For this table we took 9 crystals of three elements and ran PBE+D3(BJ) calculations in GPAW to get their volume per atom and density.

```
crystal  structure  volume per atom (Å³)  density (g/cm³)
GaInBi2      P-4m2                34.985            7.149
MgCdTe2      I-42d                33.514            4.855
SiPbCl6       P312                29.391            3.164
PtSnSe4       C2/m                22.791            7.646
PtAsBr        P3m1                21.907            8.841
MgZn3S4       Amm2                20.120            3.597
Ta4Se7O       P3m1                19.908            8.985
B4SbP3       P-43m                12.850            4.166
AlCuF4        Cmmm                12.247            3.763
```

Ta4Se7O stood out with the highest density of the set, 8.985 g/cm³, and SiPbCl6 with the lowest density, 3.164 g/cm³. Here density did not follow volume per atom in either direction in any clear way. Density comes down to two numbers: the mean atomic mass and the volume per atom. Dividing the first by the second, with u and Å³, and multiplying by 1.6605 gives g/cm³. With almost equal volumes per atom (20.120 Å³ for MgZn3S4, 19.908 Å³ for Ta4Se7O), the two still differed clearly in density, 3.597 g/cm³ against 8.985 g/cm³.